Listed here are 12 crystals of space group P3m1 that contain arsenic with their mean nearest-neighbour distances, calculated at the optB86b-vdW level using VASP. The mean atomic mass follows directly from the formula and does not depend on the calculations.

| crystal | mean atomic mass (u) | mean nearest-neighbour distance (Å) |
|---|---|---|
| Ga3AlAs4 | 66.98 | 2.469 |
| In6SbAs3P2 | 91.45 | 2.633 |
| GaIn2AsP2 | 72.71 | 2.483 |
| Cd2AsCl | 83.80 | 2.630 |
| TaWMoAs3 | 114.25 | 2.569 |
| Ga6SbAs3P2 | 68.90 | 2.442 |
| B3BiAs2 | 65.21 | 2.114 |
| AlInAsP | 61.92 | 2.487 |
| WAsBr | 112.89 | 2.607 |
| Al6SbAs3P2 | 47.53 | 2.447 |
| B3SbAs2 | 50.67 | 2.105 |
| B3As2N | 32.71 | 1.836 |

A higher mean atomic mass usually goes together with a larger mean nearest-neighbour distance in this table. The tendency does not hold for Ga6SbAs3P2 and AlInAsP. The mean atomic mass is 68.90 u for Ga6SbAs3P2 and 61.92 u for AlInAsP, so it is higher for Ga6SbAs3P2, whereas the mean nearest-neighbour distance of Ga6SbAs3P2 (2.442 Å) is smaller than that of AlInAsP (2.487 Å).